### Films that contain indium: minimum direct gap and electron affinity

The values of minimum direct gap and electron affinity shown here for 9 films that contain indium were obtained from calculations with PBEsol+D3, run in SIESTA. The calculations start from structures that had previously been relaxed with PBE.

```json
[
  {"crystal": "InP(110)", "crystal structure": "zinc blende", "film": "4.2 Å", "minimum direct gap (eV)": 2.057, "electron affinity (eV)": 3.53},
  {"crystal": "Ga2InP3(110)", "crystal structure": "Cmc2_1", "film": "7.8 Å", "minimum direct gap (eV)": 1.955, "electron affinity (eV)": 3.66},
  {"crystal": "AlIn2As2P(11-20)", "crystal structure": "P3m1", "film": "4.2 Å", "minimum direct gap (eV)": 1.922, "electron affinity (eV)": 3.54},
  {"crystal": "Al2InSb3(11-20)", "crystal structure": "P3m1", "film": "9.0 Å", "minimum direct gap (eV)": 1.178, "electron affinity (eV)": 3.85},
  {"crystal": "InAlN2(11-20)", "crystal structure": "P3m1", "film": "8.3 Å", "minimum direct gap (eV)": 0.979, "electron affinity (eV)": 4.25},
  {"crystal": "AlIn2P3(11-20)", "crystal structure": "P3m1", "film": "6.2 Å", "minimum direct gap (eV)": 0.730, "electron affinity (eV)": 4.68},
  {"crystal": "InN(11-20)", "crystal structure": "wurtzite", "film": "10.7 Å", "minimum direct gap (eV)": 0.472, "electron affinity (eV)": 4.91},
  {"crystal": "AlInAsP(11-20)", "crystal structure": "R3m", "film": "6.2 Å", "minimum direct gap (eV)": 0.468, "electron affinity (eV)": 4.70},
  {"crystal": "InCuO2(11-20)", "crystal structure": "P6_3/mmc", "film": "5.0 Å", "minimum direct gap (eV)": 0.297, "electron affinity (eV)": 4.40}
]
```

In most pairs of crystals, the one with the larger minimum direct gap has the smaller electron affinity. The tendency does not hold for InN(11-20) and InCuO2(11-20). Although the minimum direct gap of InN(11-20) is larger (0.472 eV compared with 0.297 eV), its electron affinity of 4.91 eV is larger than the 4.40 eV of InCuO2(11-20). The 5 crystals that contain phosphorus have a mean minimum direct gap of 1.426 eV, compared with 0.731 eV for the others.